### Calculated band gaps for crystals of two elements

We run r2SCAN+rVV10 calculations in the unnamed plane-wave code on 7 crystals of two elements and collect their band gaps in the table below. One column is not a calculated result: the mean atomic mass, which we read off the formula.

| crystal | mean atomic mass (u) | band gap (eV) |
|---|---|---|
| CdSe (Fm-3m) | 96 | 0.01 |
| Ga2S3 (Imm2) | 47 | 1.96 |
| GeS2 (I-42d) | 46 | 2.82 |
| NiCl2 (R-3m) | 43 | 2.21 |
| KCl (CsCl type) | 37 | 5.87 |
| KF (CsCl type) | 29 | 7.85 |
| Li2O (P-3m1) | 10 | 2.40 |

If we compare any two crystals, the one with the higher mean atomic mass most often has the smaller band gap. One exception shows up with KCl and Li2O: KCl has the higher mean atomic mass (37 u against 10 u), and still its band gap is larger, 5.87 eV against 2.40 eV. The band gap runs from 0.01 eV for CdSe up to 7.85 eV for KF.